### Crystals that contain selenium: mean nearest-neighbour distance and density

The mean nearest-neighbour distance and density listed here for 11 crystals that contain selenium are calculated values. We obtained them with rVV10 in the unnamed plane-wave code. Keep in mind that the mean atomic mass is fixed by the formula alone and is not a calculated result.

```json
[
  {"crystal": "H6SeC8", "structure": "P2_1", "mean nearest-neighbour distance (Å)": 1.219, "mean atomic mass (u)": 12.07, "density (g/cm³)": 1.87},
  {"crystal": "Se2C", "structure": "Pbcn", "mean nearest-neighbour distance (Å)": 1.714, "mean atomic mass (u)": 56.65, "density (g/cm³)": 3.29},
  {"crystal": "Ga4Se3S", "structure": "Pm", "mean nearest-neighbour distance (Å)": 2.458, "mean atomic mass (u)": 68.48, "density (g/cm³)": 4.58},
  {"crystal": "ReMo3Se2S6", "structure": "Cm", "mean nearest-neighbour distance (Å)": 2.447, "mean atomic mass (u)": 68.70, "density (g/cm³)": 5.95},
  {"crystal": "Ge4TeSe3", "structure": "R-3m", "mean nearest-neighbour distance (Å)": 2.636, "mean atomic mass (u)": 81.88, "density (g/cm³)": 5.11},
  {"crystal": "ZrSe2", "structure": "R-3m", "mean nearest-neighbour distance (Å)": 2.724, "mean atomic mass (u)": 83.06, "density (g/cm³)": 5.24},
  {"crystal": "SbSe2", "structure": "C2/m", "mean nearest-neighbour distance (Å)": 2.586, "mean atomic mass (u)": 93.23, "density (g/cm³)": 5.44},
  {"crystal": "ZrHf3Se12", "structure": "Cm", "mean nearest-neighbour distance (Å)": 2.586, "mean atomic mass (u)": 98.40, "density (g/cm³)": 6.67},
  {"crystal": "Nb4Te7Se", "structure": "Pm", "mean nearest-neighbour distance (Å)": 2.776, "mean atomic mass (u)": 111.98, "density (g/cm³)": 6.72},
  {"crystal": "WSe2", "structure": "Pnma", "mean nearest-neighbour distance (Å)": 2.586, "mean atomic mass (u)": 113.93, "density (g/cm³)": 8.59},
  {"crystal": "Ta2Mo2Te7Se", "structure": "Pm", "mean nearest-neighbour distance (Å)": 2.767, "mean atomic mass (u)": 127.16, "density (g/cm³)": 7.97}
]
```

Of the crystals listed, Nb4Te7Se has the largest mean nearest-neighbour distance (2.776 Å) and H6SeC8 the smallest (1.219 Å). As a rule, the mean atomic mass is higher where the mean nearest-neighbour distance is larger. This is a tendency, not a strict law. ZrSe2 and WSe2 go against this tendency. ZrSe2 has the larger mean nearest-neighbour distance of the two (2.724 Å against 2.586 Å), yet its mean atomic mass (83.06 u) is lower than that of WSe2 (113.93 u).